### Calculated maximum zone-centre phonon frequency without LO shift and mean nearest-neighbour distance of crystals of space group F-43m

The table below holds the maximum zone-centre phonon frequency without LO shift and mean nearest-neighbour distance of 16 crystals of space group F-43m. All values were calculated with SevenNet-0 in SevenNet 0.13.0.

| crystal | max. phonon at Γ, no LO shift (cm⁻¹) | mean nearest-neighbour distance (Å) |
|---|---|---|
| SrMgFeH6 | 1930 | 1.7898 |
| HfGe5N8 | 891 | 1.9901 |
| CaZrHfPbO6 | 839 | 2.2423 |
| Ge5SnN8 | 822 | 1.9889 |
| SrZrHfPbO6 | 820 | 2.2513 |
| KEuHfWO6 | 820 | 2.1911 |
| EuHfAgWO6 | 800 | 2.1769 |
| CsLaTiNbO6 | 674 | 2.1941 |
| MgZnGa4O8 | 658 | 2.0044 |
| SrLaCuTeO6 | 542 | 2.1605 |
| ReTeS | 393 | 2.5030 |
| NbTeS | 335 | 2.6005 |
| MnCr4FeS8 | 333 | 2.3517 |
| TaMnAlRu | 305 | 2.6426 |
| ScZrCo4 | 294 | 2.5666 |
| BaCdCuPd | 119 | 3.1316 |

In the table, the highest maximum zone-centre phonon frequency without LO shift belongs to SrMgFeH6 (1930 cm⁻¹) and the lowest maximum zone-centre phonon frequency without LO shift to BaCdCuPd (119 cm⁻¹). The maximum zone-centre phonon frequency without LO shift and the mean nearest-neighbour distance tend to move in opposite directions across the table. An exception is CaZrHfPbO6: its maximum zone-centre phonon frequency without LO shift is higher than that of MgZnGa4O8 (839 cm⁻¹ against 658 cm⁻¹), yet its mean nearest-neighbour distance is larger (2.2423 Å against 2.0044 Å). A mean maximum zone-centre phonon frequency without LO shift of 1097 cm⁻¹ holds for the 3 crystals that contain strontium, and one of 560 cm⁻¹ for the others.